# Calculated change in volume per atom, distance to the site's neighbours and maximum gap near the Fermi level of point defects in crystals that contain zirconium

This table contains calculated change in volume per atom, distance to the site's neighbours and maximum gap near the Fermi level for 8 point defects in crystals that contain zirconium. Method: PBE. Program: VASP.

```
crystal     crystal structure                      defect  change in volume (%)  mean distance to neighbours (Å)  max. gap near the Fermi level (eV)
KZrCuS3                  Cmcm  Pb-doped, cell of 36 atoms                  4.77                           2.6829                                 0.8
Zr2TiGeO8                Pmmm   F-doped, cell of 36 atoms                  1.41                           2.2817                                 1.5
ZrHf2TiO8                  Pm   N-doped, cell of 24 atoms                  0.91                           2.1344                                 2.4
Zr3Hf3N4O6                 Cm                     12.5% C                  0.62                           2.1804                                 2.0
Ba2ZrHfO6               Fm-3m  Cs-doped, cell of 40 atoms                  0.60                           3.0774                                 3.4
Ba2ZrTiO6               Fm-3m  Hf-doped, cell of 40 atoms                 -0.30                           2.1029                                 2.3
ZrHfSiGeO8                I-4  Nb-doped, cell of 48 atoms                 -0.65                           2.1882                                 2.6
BaZrO3       cubic perovskite                    12.5% Ta                 -0.91                           2.0369                                 3.0
```

Of all entries, Cs-doped Ba2ZrHfO6 has the largest maximum gap near the Fermi level, 3.4 eV, and Pb-doped KZrCuS3 the smallest maximum gap near the Fermi level, 0.8 eV. Crystals with a larger maximum gap near the Fermi level tend to have a smaller change in volume per atom. Against the trend, Cs-doped Ba2ZrHfO6, although its maximum gap near the Fermi level (3.4 eV) is larger than that of Nb-doped ZrHfSiGeO8 (2.6 eV), has a change in volume per atom of 0.60 %, which is larger than the -0.65 % of Nb-doped ZrHfSiGeO8. The 3 crystals that contain barium have a mean maximum gap near the Fermi level of 2.9 eV, the remaining ones a mean of 1.9 eV.